Results for crystals of two elements: basal-plane product of resistivity and mean free path and minimum optical phonon frequency

This table holds calculated values of the basal-plane product of resistivity and mean free path and minimum optical phonon frequency for 15 crystals of two elements, obtained with PBE+D3(BJ) in VASP 6.6.1.

| crystal | structure | basal-plane product of resistivity and mean free path (×10⁻¹⁶ Ω m²) | min. optical phonon at Γ (cm⁻¹) |
|---|---|---|---|
| TaS2 | CdI2 type | 9.65 | 226.24 |
| VS2 | CdI2 type | 9.89 | 256.32 |
| GaAg | WC type | 10.38 | 83.11 |
| IrTe2 | CdI2 type | 10.69 | 122.93 |
| InAg | WC type | 11.05 | 76.38 |
| TaSe2 | CdI2 type | 11.28 | 156.18 |
| NbSe2 | P6_3/mmc | 11.99 | 17.67 |
| NbTe2 | CdI2 type | 12.67 | 112.64 |
| NbTe2 | P6_3/mmc | 13.93 | 32.02 |
| TiTe2 | CdI2 type | 15.94 | 102.13 |
| VTe2 | CdI2 type | 16.55 | 108.67 |
| TiSe2 | CdI2 type | 25.08 | 140.39 |
| LaI2 | I4/mmm | 25.98 | 74.46 |
| PtSe2 | CdI2 type | 26.62 | 160.11 |
| GeSe2 | CdI2 type | 43.83 | 112.81 |

The basal-plane product of resistivity and mean free path ranges from 9.65 ×10⁻¹⁶ Ω m² for TaS2 to 43.83 ×10⁻¹⁶ Ω m² for GeSe2. Across the table, the minimum optical phonon frequency gives no clear indication of the basal-plane product of resistivity and mean free path. Of the crystals in the table, 5 contain selenium. Their mean basal-plane product of resistivity and mean free path is 23.76 ×10⁻¹⁶ Ω m², that of the others 13.67 ×10⁻¹⁶ Ω m². NbTe2 (CdI2 type) and GeSe2 have nearly the same minimum optical phonon frequency, 112.64 cm⁻¹ and 112.81 cm⁻¹, but their basal-plane product of resistivity and mean free path differs clearly: 12.67 ×10⁻¹⁶ Ω m² against 43.83 ×10⁻¹⁶ Ω m².